# The formation energy, density and volume per atom of crystals of space group R-3m

Calculations with SevenNet-l3i5, carried out in SevenNet 0.13.0, provide the formation energy, density and volume per atom of the 15 crystals of space group R-3m listed in the table below. Unlike the other columns, the mean atomic mass is not calculated but is determined by the formula alone.

```
crystal    formation energy (eV/atom)  density (g/cm³)  volume per atom (Å³)  mean atomic mass (u)
Sn2SeS                        -0.4175             5.50                 26.32                  87.1
In3Cu                          0.0699             7.44                 22.78                 102.0
Cu3Pd3Sn2                     -0.2379             9.85                 15.75                  93.4
Mg2Cu3Au                      -0.2304             7.73                 15.62                  72.7
ReMo                           0.1114            15.04                 15.58                 141.1
Y2Hf2InN5                     -1.3961             8.37                 14.28                  72.0
CoNiSi4                       -0.4543             4.90                 12.98                  38.3
InCuF4                        -1.9092             5.47                 12.88                  42.4
AlNi                          -0.4450             5.68                 12.52                  42.8
CoRu                           0.2032            10.63                 12.50                  80.0
Zr4TiN5                       -1.6962             6.82                 11.76                  48.3
Nb5C2N3                       -0.7839             7.85                 11.22                  53.1
Sc3GaN4                       -1.4699             4.88                 11.09                  32.6
TiMoC2                        -0.4933             6.77                 10.29                  42.0
MgZn3O4                       -1.6501             5.87                 10.05                  35.6
```

The largest volume per atom in the table belongs to Sn2SeS, at 26.32 Å³, while the smallest is that of MgZn3O4, at 10.05 Å³. A tendency can be observed for the volume per atom to be larger in crystals whose mean atomic mass is higher, though not without exceptions. Nb5C2N3 departs from this tendency: its mean atomic mass is higher than that of CoNiSi4 (53.1 u against 38.3 u), yet its volume per atom is smaller (11.22 Å³ against 12.98 Å³).